## Density, mean nearest-neighbour distance and maximum zone-centre phonon frequency without LO shift of crystals that contain selenium

Below are 14 crystals that contain selenium. For each, density, mean nearest-neighbour distance and maximum zone-centre phonon frequency without LO shift were computed with PBEsol in GPAW 26.7.0.

| crystal | structure | density (g/cm³) | mean nearest-neighbour distance (Å) | max. phonon at Γ, no LO shift (cm⁻¹) |
|---|---|---|---|---|
| Sn2TeSe | P4/mmm | 6.43 | 3.06 | 94.99 |
| K5LiSe3 | P-62m | 2.36 | 2.91 | 395.71 |
| MgGeTeSe | P4/mmm | 5.40 | 2.84 | 257.27 |
| CsAuSe | Cmcm | 6.39 | 2.83 | 234.30 |
| GePbSeS | R3m | 6.89 | 2.78 | 200.34 |
| Cd2PbSe3 | I-4m2 | 5.92 | 2.69 | 178.53 |
| NaCrSe2 | R-3m | 4.80 | 2.64 | 264.94 |
| Mg3Ag2Se4 | P-43m | 4.49 | 2.62 | 279.59 |
| MgCdSe2 | P3m1 | 4.52 | 2.59 | 270.70 |
| Li2Se | antifluorite | 2.89 | 2.59 | 353.06 |
| GaInSe3 | P6_3/mmc | 5.67 | 2.59 | 270.33 |
| MnSe | zinc blende | 4.52 | 2.52 | 212.30 |
| MgCuSe2 | P-6m2 | 4.70 | 2.51 | 319.87 |
| LiBSe2 | Cm | 3.80 | 2.08 | 812.79 |

Crystals with a higher density tend to have a lower maximum zone-centre phonon frequency without LO shift. Compare GaInSe3 with MnSe. The density is 5.67 g/cm³ for GaInSe3 and 4.52 g/cm³ for MnSe. The maximum zone-centre phonon frequency without LO shift is 270.33 cm⁻¹ and 212.30 cm⁻¹. So GaInSe3 has the higher density and yet the higher maximum zone-centre phonon frequency without LO shift. At the top for maximum zone-centre phonon frequency without LO shift stands LiBSe2, with 812.79 cm⁻¹. At the bottom stands Sn2TeSe, with 94.99 cm⁻¹.